# Crystals that contain fluorine and their calculated static permittivity, formation energy and density

For 6 crystals that contain fluorine, I computed the static permittivity, formation energy and density with the unnamed plane-wave code at the r2SCAN+D3(BJ) level, and the results are collected in the following table. The mean atomic mass in the table is not a result of the calculations but follows from the chemical formula.

```json
[
  {"crystal": "BaYSe2F (P4/mmm)", "mean atomic mass (u)": 81, "static relative permittivity": 26.0, "formation energy (eV/atom)": -2.89, "density (g/cm³)": 5.0},
  {"crystal": "HfZnF6 (R-3)", "mean atomic mass (u)": 45, "static relative permittivity": 7.3, "formation energy (eV/atom)": -3.50, "density (g/cm³)": 5.4},
  {"crystal": "SrCa2F6 (I4/mmm)", "mean atomic mass (u)": 31, "static relative permittivity": 7.0, "formation energy (eV/atom)": -4.27, "density (g/cm³)": 3.7},
  {"crystal": "TiZnF6 (R-3)", "mean atomic mass (u)": 28, "static relative permittivity": 8.8, "formation energy (eV/atom)": -3.28, "density (g/cm³)": 3.8},
  {"crystal": "K2MgZnF6 (Fm-3m)", "mean atomic mass (u)": 28, "static relative permittivity": 6.8, "formation energy (eV/atom)": -3.24, "density (g/cm³)": 3.7},
  {"crystal": "SnAs2H22C16Br6F2 (P-1)", "mean atomic mass (u)": 20, "static relative permittivity": 4.3, "formation energy (eV/atom)": -0.31, "density (g/cm³)": 2.5}
]
```

The static permittivity is highest for BaYSe2F and lowest for SnAs2H22C16Br6F2, with values of 26.0 and 4.3. A higher density usually goes together with a higher static permittivity in this table. HfZnF6 does not fit this tendency: its density is higher than that of BaYSe2F (5.4 g/cm³ against 5.0 g/cm³), yet its static permittivity is lower (7.3 against 26.0).